Below are the volume per atom and density of 10 crystals of space group P-6m2. These were computed, not measured. We used PBE as run in VASP. The mean atomic mass came from the formula alone, not from the calculations. PBE usually gives volumes slightly larger than measured. Densities therefore come out slightly too low.

| crystal | mean atomic mass (u) | volume per atom (Å³) | density (g/cm³) |
|---|---|---|---|
| Mg8H | 22 | 20.7 | 1.74 |
| Al5As | 35 | 28.8 | 2.01 |
| SrCl2 | 53 | 38.4 | 2.29 |
| Zn2PtO3 | 62 | 12.0 | 8.63 |
| HfTi2Ge3 | 82 | 20.1 | 6.79 |
| Be3Bi2 | 89 | 19.0 | 7.79 |
| Au2TeS3 | 103 | 25.6 | 6.68 |
| Pd | 106 | 15.3 | 11.54 |
| VSnTe3 | 110 | 29.0 | 6.33 |
| Ta5Cu | 161 | 17.7 | 15.14 |

- We saw a tendency in the table. Where the volume per atom was larger, the density was mostly lower.
- Compare VSnTe3 with Mg8H. The volume per atom of VSnTe3 was 29.0 Å³, that of Mg8H was 20.7 Å³. The density came to 6.33 g/cm³ and 1.74 g/cm³. So the density of VSnTe3 was higher, against the tendency.
- VSnTe3 was denser than Mg8H. This held even though VSnTe3 had the larger volume per atom. Its atoms weighed more on average: 110 u compared with 22 u. With density equal to mean atomic mass over volume per atom, that was enough.
- Likewise, Ta5Cu did not follow the pattern when set against Zn2PtO3. Its volume per atom was larger: 17.7 Å³ compared with 12.0 Å³. Its density was nevertheless higher: 15.14 g/cm³ compared with 8.63 g/cm³.
- The mean atomic mass of Ta5Cu was 161 u. For Zn2PtO3 it was 62 u. That difference explained the result. Ta5Cu had the larger volume per atom but was still the denser of the two, because density is mass per atom over volume per atom.
- The largest volume per atom belonged to SrCl2. It came to 38.4 Å³. The smallest belonged to Zn2PtO3, at 12.0 Å³.